We calculated the formation energy and density of states near the Fermi level of 9 crystals of space group Im-3m with PBE in CP2K, and the results are listed below. The mean atomic mass is included for reference and follows from the formula alone.

| crystal | mean atomic mass (u) | formation energy (eV/atom) | DOS within 0.2 eV of the Fermi level (states/eV per atom) |
|---|---|---|---|
| Ag4Pt | 125 | 0.4158 | 0.3 |
| NbAg7 | 106 | 0.3685 | 1.6 |
| NbIn7 | 112 | 0.2150 | 0.9 |
| Ti7Nb | 53 | 0.0835 | 2.1 |
| Ta4Al3Ru | 113 | 0.0270 | 1.0 |
| NbW7 | 172 | -0.0251 | 0.4 |
| Hg4Pt | 199 | -0.1080 | 0.2 |
| Ti3AlNi4 | 51 | -0.4219 | 1.2 |
| Sc4Al3Ru | 45 | -0.5148 | 0.6 |

Of all the crystals in the table, Ti7Nb has the highest density of states near the Fermi level at 2.1 states/eV per atom, while Hg4Pt has the lowest density of states near the Fermi level at 0.2 states/eV per atom. As a rule of thumb, the mean atomic mass tends to be lower where the density of states near the Fermi level is higher. There are exceptions. NbAg7 goes against this: its density of states near the Fermi level is higher than that of Sc4Al3Ru (1.6 states/eV per atom against 0.6 states/eV per atom), yet its mean atomic mass is higher (106 u against 45 u).